For 9 crystals of space group C222 that contain oxygen, the lattice parameter c and volume per atom were calculated with PET-MAD-S 1.6, using UPET 0.3.1. The results are gathered in the table below. We should keep in mind that the mean atomic mass is taken from the formula. It is not a calculated result.

| crystal | c (Å) | volume per atom (Å³) | mean atomic mass (u) |
|---|---|---|---|
| HfSn3O8 | 5.6540 | 13.8 | 55 |
| Si3Sn9O16 | 5.7223 | 14.4 | 50 |
| MgZn3Cd2O6 | 4.7066 | 13.1 | 45 |
| HfTi2O6 | 6.4177 | 21.2 | 41 |
| ZrHfTi2O8 | 5.5217 | 12.8 | 41 |
| HfTi3O8 | 5.4306 | 12.0 | 38 |
| HfSi2O6 | 5.9667 | 16.8 | 37 |
| ZrSi2O6 | 5.9922 | 17.0 | 27 |
| TiSi2O6 | 5.7988 | 15.6 | 22 |

- The volume per atom of HfTi2O6, 21.2 Å³, is the largest in the table, while that of HfTi3O8, 12.0 Å³, is the smallest.
- There is a tendency in the table for the volume per atom to be larger where the lattice parameter c is larger.
- We should not read too much into this tendency. For ZrHfTi2O8 the lattice parameter c is 5.5217 Å and for MgZn3Cd2O6 it is 4.7066 Å, so ZrHfTi2O8 has the larger lattice parameter c. Its volume per atom, however, is smaller, at 12.8 Å³ against 13.1 Å³.
- If we replace one element by the one below it in the periodic table, as in TiSi2O6 15.6 Å³, ZrSi2O6 17.0 Å³, HfSi2O6 16.8 Å³, the volume per atom does not change in one direction only.